Results for crystals of space group R3m: mean nearest-neighbour distance and density

Using VASP 6.6.1 at the r2SCAN level, I obtained the mean nearest-neighbour distance and density of 13 crystals of space group R3m, as listed below. The column of mean atomic mass needs no calculation, since the formula determines it.

```
crystal       mean atomic mass (u)  mean nearest-neighbour distance (Å)  density (g/cm³)
BiSb                        165.37                               3.0021            8.043
Hg7Te5Se2                   157.15                               2.7754            7.702
Hg5Se2S3                    125.71                               2.6009            7.576
TaRe3Te4S4                  114.85                               2.4989            8.528
BaZrNi2Sb2                   98.24                               2.6418            6.886
GaIn4As5                     90.36                               2.5852            5.482
AlIn4As5                     86.09                               2.5827            5.233
HfTiSiC                      66.61                               2.3162            7.729
Al2Ga3As5                    63.77                               2.4547            4.641
KYBr2Cl2                     59.79                               2.8677            3.253
Al2In2AsP3                   56.43                               2.4419            3.968
Co2Ni2IrSi10                 47.22                               2.3026            5.952
Al4Ga3P7                     38.14                               2.3650            3.107
```

- Among these crystals, the density of TaRe3Te4S4 is highest, at 8.528 g/cm³, while that of Al4Ga3P7 is lowest, at 3.107 g/cm³.
- Crystals with a higher mean atomic mass mostly have a higher density as well.
- Not every pair follows this. For BaZrNi2Sb2 the mean atomic mass is 98.24 u and for HfTiSiC it is 66.61 u, so BaZrNi2Sb2 has the higher mean atomic mass, yet the density of BaZrNi2Sb2, 6.886 g/cm³, is lower than that of HfTiSiC, 7.729 g/cm³.
- Although the atoms of BaZrNi2Sb2 are heavier, BaZrNi2Sb2 is the less dense of the two. The reason is its larger volume per atom, 23.69 Å³ compared with 14.31 Å³ for HfTiSiC.
- Split into two groups, the table gives a mean density of 4.237 g/cm³ for the 4 crystals that contain aluminium and 6.795 g/cm³ for all others.